For 6 crystals of space group P-1 that contain nickel, net spin moment per atom, lattice parameter b and lattice parameter c were calculated with PBE in VASP and are given in the table.

| crystal | net moment per atom (μB) | b (Å) | c (Å) |
|---|---|---|---|
| NiPdH4S2O10 | 0.111 | 5.31 | 7.84 |
| Li2NiW2O8 | 0.154 | 5.63 | 5.88 |
| NiAsP3 | 0.000 | 5.73 | 5.79 |
| Na2NiH4Se2O10 | 0.105 | 6.01 | 7.33 |
| Hf2VNi7 | 0.000 | 6.50 | 7.42 |
| Hf3FeNi6 | 0.057 | 6.58 | 7.58 |

At the top of the range in lattice parameter c stood NiPdH4S2O10 with 7.84 Å, and at the bottom NiAsP3 with 5.79 Å. In this set, net spin moment per atom and lattice parameter c appeared unrelated.